### Band gaps for a set of crystals of space group Cm that contain sulfur

For 11 crystals of space group Cm that contain sulfur we computed the band gaps at the r2SCAN+D3(BJ) level in the unnamed plane-wave code. The results are given in the following table. The geometries come from an earlier relaxation with PBE+D3(BJ). Unlike the other columns, the mean atomic mass is simply worked out from the formula.

```json
[
  {"crystal": "InSb3Te2Se3S", "mean atomic mass (u)": 100.43, "band gap (eV)": 0.2},
  {"crystal": "NbW3Te3S5", "mean atomic mass (u)": 98.96, "band gap (eV)": 0.0},
  {"crystal": "Nb2W2Te3S5", "mean atomic mass (u)": 91.38, "band gap (eV)": 0.0},
  {"crystal": "BiSb3TeSe4S", "mean atomic mass (u)": 104.98, "band gap (eV)": 0.5},
  {"crystal": "BiSb3Se5S", "mean atomic mass (u)": 100.12, "band gap (eV)": 0.6},
  {"crystal": "Nb4Te3S5", "mean atomic mass (u)": 76.23, "band gap (eV)": 0.0},
  {"crystal": "BiSb3Te2Se3S", "mean atomic mass (u)": 109.84, "band gap (eV)": 0.3},
  {"crystal": "HfTaSe3S", "mean atomic mass (u)": 104.74, "band gap (eV)": 0.0},
  {"crystal": "MoSeS", "mean atomic mass (u)": 68.99, "band gap (eV)": 0.8},
  {"crystal": "WMoSe2S2", "mean atomic mass (u)": 83.64, "band gap (eV)": 0.9},
  {"crystal": "W2Se3S", "mean atomic mass (u)": 106.11, "band gap (eV)": 1.0}
]
```

A good pair to compare is HfTaSe3S and W2Se3S. Their mean atomic masses are close, at 104.74 u and 106.11 u, while their band gaps are well apart, at 0.0 eV and 1.0 eV. The mean atomic mass and the band gap appear unrelated in this table, at least in any clear way. The 3 crystals that contain niobium have a mean band gap of 0.0 eV, compared with 0.5 eV for the others.

One limit to keep in mind: calculations of this kind do not show whether a crystal can be made, and some of these exist only on paper.